Crystals of three elements and their band gap and volume per atom

For 12 crystals of three elements we ran PBE calculations in ABINIT. The table shows the resulting band gap and volume per atom.

| crystal | band gap (eV) | volume per atom (Å³) |
|---|---|---|
| CsHgBr3 (cubic perovskite) | 0.0 | 36.6 |
| Ti2CS (P6_3/mmc) | 0.0 | 12.5 |
| MgSnN2 (P3m1) | 0.0 | 14.5 |
| TaSiC2 (P3m1) | 0.0 | 12.4 |
| TaW2N3 (P-6m2) | 0.0 | 10.5 |
| NbFeSb (half-Heusler) | 0.5 | 17.6 |
| ZnCdTe2 (R3m) | 0.6 | 32.9 |
| MgZnTe2 (P-4m2) | 1.5 | 32.0 |
| MgCd2S3 (P6_3mc) | 1.6 | 25.1 |
| SnSiO4 (P-42_1m) | 1.8 | 10.1 |
| SnSiO4 (P2_1) | 3.0 | 18.7 |
| HfTi2O6 (C222) | 3.7 | 21.6 |

Taking only the 3 crystals that contain oxygen, the mean band gap comes to 2.8 eV. The rest of the table gives 0.5 eV. In this table there is no clear relation between band gap and volume per atom.